For 9 point defects in crystals that contain oxygen, the maximum atomic spin moment and change in volume per atom were calculated with PBE using VASP 6.6.1. The values are given below.

| crystal | crystal structure | defect | max. spin moment of an atom (μB) | change in volume (%) |
|---|---|---|---|---|
| AlFeBi2O6 | R3 | Sn-doped, cell of 30 atoms | 3.91 | -0.852 |
| GaFeSb2O6 | R3 | Sn-doped, cell of 30 atoms | 3.90 | -4.747 |
| Y2O3 | R-3c | Ti-doped, cell of 30 atoms | 0.78 | -2.584 |
| Ba3ZrRu2O9 | P6_3/mmc | Pb-doped, cell of 30 atoms | 0.65 | -0.195 |
| MgZn7O8 | Pm | 7.14% Cu | 0.57 | -0.149 |
| Ba2HfTiO6 | Amm2 | 16.7% N | 0.52 | 1.490 |
| MgAl2O4 | spinel | Na-doped, cell of 28 atoms | 0.17 | 2.291 |
| Zr3HfO8 | P-4m2 | 16.7% Y | 0.09 | 2.246 |
| HfO2 | P4_2/nmc | In-doped, cell of 24 atoms | 0.06 | 1.870 |

Maximum atomic spin moment and change in volume per atom run roughly against each other: the crystals with a larger maximum atomic spin moment mostly have a smaller change in volume per atom. Exceptions exist, such as Na-doped MgAl2O4 compared with In-doped HfO2. The maximum atomic spin moment of Na-doped MgAl2O4 (0.17 μB) is larger than that of In-doped HfO2 (0.06 μB), but its change in volume per atom (2.291 %) is larger than 1.870 %. Averaged over the 3 crystals that contain hafnium, the change in volume per atom comes to 1.869 %, while the other crystals give a mean of -1.039 %.